# A table of density and volume per atom for crystals of space group P-4m2 that contain tungsten

The table below collects the density and volume per atom for 9 crystals of space group P-4m2 that contain tungsten, computed with PBE in VASP 6.6.1. The mean atomic mass column isn't a calculated result, since it simply follows from the formula.

| crystal | density (g/cm³) | volume per atom (Å³) | mean atomic mass (u) |
|---|---|---|---|
| DyW2 | 13.0 | 22.60 | 177 |
| Al3WB2 | 6.4 | 12.39 | 48 |
| Hf3WSi2 | 11.9 | 18.01 | 129 |
| W2C3 | 12.9 | 10.36 | 81 |
| Hf2WS2 | 10.2 | 19.69 | 121 |
| TaW2Ge3 | 12.2 | 17.37 | 128 |
| WCl2F4 | 5.5 | 14.33 | 47 |
| HfWSi3 | 7.6 | 19.63 | 89 |
| Al2W3 | 11.8 | 17.02 | 121 |

Most of the time, the crystal with the larger volume per atom is also the one with the higher mean atomic mass. One exception is Hf2WS2 against Hf3WSi2: Hf2WS2 has the larger volume per atom (19.69 Å³ against 18.01 Å³), yet its mean atomic mass is lower, 121 u against 129 u. If we look down the volume per atom column, DyW2 has the largest volume per atom, 22.60 Å³, while W2C3 has the smallest volume per atom, 10.36 Å³.